Calculated volume per atom and minimum optical phonon frequency for crystals of two elements

Each row is one of 13 crystals of two elements. The columns give volume per atom and minimum optical phonon frequency. Every value was calculated with RPBE, using GPAW 26.7.0.

```
crystal,structure,volume per atom (Å³),min. optical phonon at Γ (cm⁻¹)
WGe2,I4/mmm,15.662,161.22
SiC,P6_3mc,10.706,189.60
CdF2,fluorite,14.238,172.69
GaN,wurtzite,12.409,132.95
Pd3Sn,Cu3Au type,16.899,97.50
AuPd3,Cu3Au type,16.472,111.18
HgTe,wurtzite,38.521,19.95
SiC,wurtzite,10.727,254.84
RuAs2,Pnnm,17.458,123.65
PbF2,fluorite,18.661,68.07
NiSi2,fluorite,13.757,292.19
InN,wurtzite,16.386,84.21
MgF2,fluorite,10.751,210.71
```

The trend is negative. A larger volume per atom usually comes with a lower minimum optical phonon frequency. RuAs2 and InN form an exception. RuAs2 has a larger volume per atom (17.458 Å³ against 16.386 Å³). Its minimum optical phonon frequency is higher all the same (123.65 cm⁻¹ against 84.21 cm⁻¹). At the top of the minimum optical phonon frequency range is NiSi2, with 292.19 cm⁻¹. At the bottom is HgTe, with 19.95 cm⁻¹.

Volumes from RPBE tend to be slightly too large. The densities are then slightly too low.